The entries of the following table give the mean nearest-neighbour distance, lattice parameter c and band gap of 7 crystals of space group I-4, as computed with SG4 in VASP.

\begin{tabular}{lrrr}
\hline
crystal & mean nearest-neighbour distance (Å) & c (Å) & band gap (eV) \\
\hline
CdCu2GeSe4 & 2.42 & 11.385 & 0.00 \\
ZnCu2GeSe4 & 2.39 & 11.056 & 0.00 \\
Al2InAgTe4 & 2.72 & 8.417 & 0.00 \\
Cu2ZnSnS4 & 2.30 & 10.748 & 0.18 \\
MgCu2GeSe4 & 2.41 & 11.327 & 0.19 \\
Al2CuAgTe4 & 2.60 & 12.046 & 1.10 \\
LiAl2AgTe4 & 2.65 & 11.886 & 1.82 \\
\hline
\end{tabular}

- The 3 crystals that contain tellurium have a mean band gap of 0.97 eV, while the mean for the remaining crystals is 0.09 eV.
- Sorting the crystals by band gap reveals a general tendency for the lattice parameter c to be larger where the band gap is larger.
- Comparing Cu2ZnSnS4 with CdCu2GeSe4 shows a departure from the tendency: Cu2ZnSnS4 has the larger band gap (0.18 eV versus 0.00 eV) but the smaller lattice parameter c (10.748 Å versus 11.385 Å).